This table gives calculated values of the surface energy and mean nearest-neighbour distance for 15 films that contain hafnium. The calculations used r2SCAN and were carried out in the unnamed plane-wave code.

| crystal | crystal structure | film | surface energy (J/m²) | mean nearest-neighbour distance (Å) |
|---|---|---|---|---|
| Na2HfZnO4(010) | C2/m | 6.3 Å | 1.4 | 2.062 |
| HfTiSi2Ge2(110) | F222 | 4.3 Å | 1.3 | 2.568 |
| HfNi2Si2(100) | I4/mmm | 5.6 Å | 2.4 | 2.325 |
| ZrHfO4(100) | P2_1 | 10.2 Å | 1.8 | 2.036 |
| Hf2In5(100) | P4/mbm | 10.2 Å | 1.2 | 2.966 |
| HfO2(100) | P4_2/nmc | 3.5 Å | 1.1 | 1.982 |
| HfGeSe(100) | P4/nmm | 7.4 Å | 1.2 | 2.651 |
| HfNiGe(110) | half-Heusler | 6.1 Å | 2.4 | 2.446 |
| HfNbO4(010) | Pmmn | 5.4 Å | 1.5 | 2.038 |
| HfSe2(001) | P2_1/c | 6.6 Å | 0.4 | 2.529 |
| HfB2(11-20) | P6/mmm | 9.4 Å | 3.8 | 2.008 |
| Hf2CuPt(110) | P4/mmm | 4.7 Å | 1.8 | 2.654 |
| K4HfCS6(010) | Imm2 | 17.0 Å | 0.3 | 2.377 |
| ZrHfC2(10-10) | R-3m | 5.7 Å | 4.0 | 2.127 |
| HfSnO4(100) | Cmmm | 6.8 Å | 1.0 | 1.996 |

In the present set, the mean nearest-neighbour distance offers no clear indication of the surface energy. HfO2(100) and HfB2(11-20) have nearly the same mean nearest-neighbour distance, 1.982 Å and 2.008 Å, yet their surface energies differ clearly, at 1.1 J/m² and 3.8 J/m².